## Calculated distance to the site's neighbours and change in volume per atom of point defects in crystals that contain antimony

The following table holds calculated values of the distance to the site's neighbours and change in volume per atom for 16 point defects in crystals that contain antimony. The calculations were done with PBE in GPAW 26.7.0.

```
crystal      crystal structure                                                               defect  mean distance to neighbours (Å)  change in volume (%)
Cu3SbSe4                 I-42m                                                             16.7% Cd                           2.6649                   5.0
LiZnSb                    Pmmn  Sr-doped, +0.5% biaxial strain in the (100) plane, cell of 24 atoms                           3.2212                   4.8
Cu3SbS4                  I-42m                                                             16.7% Zn                           2.3730                   2.4
Al2SbAs                     Cm                                                             16.7% Ge                           2.6945                   1.4
AlGa2InSb4                  Pm                                           Pb-doped, cell of 32 atoms                           2.9506                   1.1
Al2Ga2InSb5                R3m                                           Te-doped, cell of 30 atoms                           2.8723                   1.0
Ga3SbP2                   P3m1                                                             16.7% Te                           2.7063                   0.8
Tl3SbTe3                   R3m                                                             8.33% Zn                           3.8893                   0.7
Ga4BiSb3                 P-4m2                                           Si-doped, cell of 32 atoms                           2.7034                   0.3
Ga3InSb4                  Amm2                                                             12.5% Sn                           2.7073                  -0.1
Al4SbAsP2                  R3m                                           Te-doped, cell of 32 atoms                           2.7051                  -0.1
Ga2In4SbAs5               P3m1                                                               20% Si                           2.5695                  -0.9
Cu2BiSb                  P-6m2                     12.5% Cd, −2% biaxial strain in the (0001) plane                           2.7555                  -1.0
Ga3SbAs2                 I-4m2                                           Zn-doped, cell of 30 atoms                           2.4945                  -1.0
SbAs4                     C2/m                                           Si-doped, cell of 30 atoms                           2.8707                  -1.3
In2SbAs                  P-4m2                                                               25% Zn                           2.5804                  -6.2
```

When the crystals are compared by distance to the site's neighbours and by change in volume per atom, no clear connection between the two is found. Of all crystals listed, Tl3SbTe3 with 8.33% Zn has the largest distance to the site's neighbours, at 3.8893 Å, and Cu3SbS4 with 16.7% Zn the smallest, at 2.3730 Å.